# A table of mean nearest-neighbour distance and density for crystals that contain selenium

Take 11 crystals that contain selenium. Their mean nearest-neighbour distance and density were worked out with PBE in GPAW, and that is what the table shows. We didn't calculate the mean atomic mass. You can read it off the chemical formula.

| crystal | structure | mean atomic mass (u) | mean nearest-neighbour distance (Å) | density (g/cm³) |
|---|---|---|---|---|
| Tl5AgSe3 | P-62m | 152 | 2.958 | 7.8 |
| SnPb3Te2Se2 | I4/mmm | 144 | 3.150 | 7.5 |
| BaPbTeSe | R3m | 138 | 3.252 | 6.3 |
| CdW6SnSe6 | P-6 | 129 | 2.725 | 9.9 |
| MgHg2Te2Se | I-4m2 | 127 | 2.777 | 6.2 |
| Cd2TeSe | C2/m | 108 | 2.815 | 6.8 |
| WMoSe6 | P4mm | 94 | 2.353 | 4.2 |
| Fe2TeSe | P-3m1 | 80 | 2.556 | 7.6 |
| ZnBeCd2Se4 | Pm | 77 | 2.417 | 5.2 |
| NaLi2CuMoSe4 | P-42m | 57 | 2.538 | 3.7 |
| Mg4TeSeS2 | P3m1 | 46 | 2.529 | 2.9 |

If you run down the column, CdW6SnSe6 has the highest density at 9.9 g/cm³, and Mg4TeSeS2 has the lowest at 2.9 g/cm³. There is a tendency here: where the density is higher, the mean atomic mass is usually higher too.

The tendency does not hold for every pair. Fe2TeSe has the higher density (7.6 g/cm³ against 6.3 g/cm³ for BaPbTeSe), yet its mean atomic mass of 80 u is lower than that of BaPbTeSe, at 138 u. You might expect the heavier atoms of BaPbTeSe to make it the denser of the two, but each atom there occupies 36.57 Å³, compared with 17.49 Å³ in Fe2TeSe, and that is why BaPbTeSe comes out less dense. Likewise, if you compare CdW6SnSe6 with SnPb3Te2Se2, you find that the density of CdW6SnSe6 is higher, at 9.9 g/cm³ versus 7.5 g/cm³, but the mean atomic mass of CdW6SnSe6 (129 u) is lower than that of SnPb3Te2Se2 (144 u). SnPb3Te2Se2 is less dense than CdW6SnSe6 even though its atoms are heavier, and the reason is that they take up more room, with a volume per atom of 32.09 Å³ against 21.61 Å³. With densities of 7.5 g/cm³ and 7.6 g/cm³, SnPb3Te2Se2 and Fe2TeSe are practically level, while their mean atomic masses, 144 u and 80 u, differ clearly.

Usually PBE puts volumes slightly above the measured values, so densities end up slightly below them.